Poisson's ratio and band gap of crystals of space group I-4m2

Using CP2K and LDA, we calculated the Poisson's ratio and band gap of 14 crystals of space group I-4m2, and the table that follows lists them for each crystal.

```
crystal     Poisson's ratio  band gap (eV)
Ge4Sn                  0.22          0.000
Si5Sn                  0.23          0.263
Ge5Pb                  0.23          0.000
AlGa2As3               0.25          0.874
AlGa2Sb3               0.25          0.499
AlGa2P3                0.25          1.466
AlGa2N3                0.26          2.582
Al5As2P3               0.26          1.389
GaIn2Sb3               0.28          0.000
Ga2CuPS2               0.29          0.369
In3As2P                0.30          0.000
In2CuAsSe2             0.33          0.000
Cd5Se2S3               0.37          0.596
Hg5TeSe4               0.38          0.000
```

Knowing the Poisson's ratio of a crystal here tells you little about its band gap, since the two show no clear connection.